Crystals of four elements, computed band gap and volume per atom

Calculations with rSCAN in GPAW 26.7.0 gave band gap and volume per atom for 9 crystals of four elements. The results are listed below. The mean atomic mass comes from the formula, not from the calculations.

```
crystal            band gap (eV)  volume per atom (Å³)  mean atomic mass (u)
TiNbW2O8 (Pmmm)             0.00                 11.09                  53.0
Al2Ga2AsP3 (Pm)             1.63                 21.08                  45.2
GeAs2Te3S (Imm2)            0.00                 27.38                  91.0
IrWMoO9 (P4mm)              0.00                 13.38                  51.3
MgCdNF (P3m1)               0.00                 15.08                  42.4
SrAl2B2S7 (R32)             2.79                 26.72                  32.3
AgAuPdSn (Pmn2_1)           0.00                 17.80                 132.5
Zn2CdHg3O6 (P3m1)           0.00                 15.17                  78.4
Ba2MgWO6 (Fm-3m)            3.31                 13.39                  57.9
```

GeAs2Te3S has the largest volume per atom in the table, 27.38 Å³. The smallest volume per atom belongs to TiNbW2O8, with 11.09 Å³. No clear link between the band gap and the volume per atom appears here.